Table of calculated change in volume per atom and distance to the site's neighbours: point defects in crystals that contain oxygen

This memo collects calculated change in volume per atom and distance to the site's neighbours for 8 point defects in crystals that contain oxygen. The calculations were run with CHGNet 0.3.0 in the chgnet package.

| crystal | crystal structure | defect | change in volume (%) | mean distance to neighbours (Å) |
|---|---|---|---|---|
| SrCeO3 | P3m1 | K-doped, cell of 30 atoms | 1.619 | 2.82 |
| YTaO4 | C2/c | Mg-doped, cell of 24 atoms | -0.720 | 2.44 |
| TiO2 | Imma | Er-doped, +3% biaxial strain in the (100) plane, cell of 30 atoms | 2.300 | 2.18 |
| Mg3ZnO4 | Pmm2 | Li-doped, +0.75% biaxial strain in the (010) plane, cell of 32 atoms | -0.244 | 2.12 |
| Mg4Zn3O7 | R3m | 4.76% N | 0.465 | 2.11 |
| ZnO | zinc blende | Mn-doped, cell of 54 atoms | 0.519 | 2.08 |
| In3BiO6 | R3 | Ge-doped, cell of 30 atoms | -2.085 | 1.99 |
| LaB2ClO4 | P-1 | Co-doped, cell of 32 atoms | 3.888 | 1.83 |

Of the crystals in the table, Co-doped LaB2ClO4 has the largest change in volume per atom, at 3.888 %, and Ge-doped In3BiO6 has the smallest, at -2.085 %. The change in volume per atom does not follow the distance to the site's neighbours in any clear way across this set.